**Calculated density and volume per atom of crystals that contain lithium**

This table holds density and volume per atom for 6 crystals that contain lithium. The calculations used LDA as implemented in VASP 6.6.1. Unlike the other columns, the mean atomic mass follows directly from the formula.

| crystal | structure | mean atomic mass (u) | density (g/cm³) | volume per atom (Å³) |
|---|---|---|---|---|
| Li2Pt | P6/mmm | 69.7 | 9.06 | 12.8 |
| Li3Au | Fm-3m | 54.4 | 6.39 | 14.1 |
| Li2HfN2 | P-3m1 | 44.1 | 7.77 | 9.4 |
| CaLi2 | cubic Laves | 18.0 | 1.17 | 25.5 |
| Li5Mg | P-62m | 9.8 | 0.87 | 18.7 |
| Li5Mg | P-6m2 | 9.8 | 0.85 | 19.3 |

CaLi2 has the largest volume per atom, at 25.5 Å³. Li2HfN2 has the smallest volume per atom, at 9.4 Å³. The density and the volume per atom mostly run against each other: a higher density usually means a smaller volume per atom. Compare Li2Pt and Li2HfN2. Li2Pt has a higher density (9.06 g/cm³, against 7.77 g/cm³ for Li2HfN2), but a larger volume per atom (12.8 Å³, against 9.4 Å³). Li2Pt is denser than Li2HfN2 even with a larger volume per atom. Its atoms weigh 69.7 u on average, against 44.1 u for Li2HfN2. Density is the mean atomic mass over the volume per atom, so the heavier atoms decide it.

The densities here are likely slightly too high. LDA usually gives volumes slightly smaller than measured.